### Crystals of three elements compared by volume per atom, density and formation energy

This table collects 9 crystals of three elements together with their volume per atom, density and formation energy. The values come from calculations with r2SCAN, run in VASP 6.6.1. You do not need a calculation for the mean atomic mass: it comes straight from the formula.

<table>
<tr><th>crystal</th><th>structure</th><th>volume per atom (Å³)</th><th>density (g/cm³)</th><th>mean atomic mass (u)</th><th>formation energy (eV/atom)</th></tr>
<tr><td>MgZn3S4</td><td>P-43m</td><td>20.299</td><td>3.57</td><td>44</td><td>-1.14</td></tr>
<tr><td>NaCdSi</td><td>P4/nmm</td><td>22.854</td><td>3.96</td><td>54</td><td>0.09</td></tr>
<tr><td>CaZn2O3</td><td>P3m1</td><td>13.664</td><td>4.43</td><td>36</td><td>-2.04</td></tr>
<tr><td>Mg3Zn5O8</td><td>Pm</td><td>11.837</td><td>4.63</td><td>33</td><td>-2.14</td></tr>
<tr><td>Cd6Te5Se</td><td>Cm</td><td>34.169</td><td>5.64</td><td>116</td><td>-0.59</td></tr>
<tr><td>SnPb3Se4</td><td>Pmm2</td><td>29.188</td><td>7.51</td><td>132</td><td>-0.61</td></tr>
<tr><td>Hg7Te5Se2</td><td>Cm</td><td>33.788</td><td>7.72</td><td>157</td><td>-0.20</td></tr>
<tr><td>Pd7Si2Ge2</td><td>P3m1</td><td>15.992</td><td>8.93</td><td>86</td><td>-0.41</td></tr>
<tr><td>WMo2N3</td><td>Cmc2_1</td><td>10.043</td><td>11.51</td><td>70</td><td>-0.44</td></tr>
</table>

As a general tendency, the mean atomic mass is higher where the volume per atom is larger. MgZn3S4 and WMo2N3 go against this. With 20.299 Å³, MgZn3S4 has the larger volume per atom (for WMo2N3 it is 10.043 Å³), but the mean atomic mass of MgZn3S4, 44 u, is lower than that of WMo2N3, 70 u. Of all the crystals in the table, Cd6Te5Se has the largest volume per atom, 34.169 Å³, and WMo2N3 has the smallest, 10.043 Å³. The crystals that contain selenium, 3 in all, have a mean volume per atom of 32.382 Å³, while the other crystals have a mean of 15.781 Å³.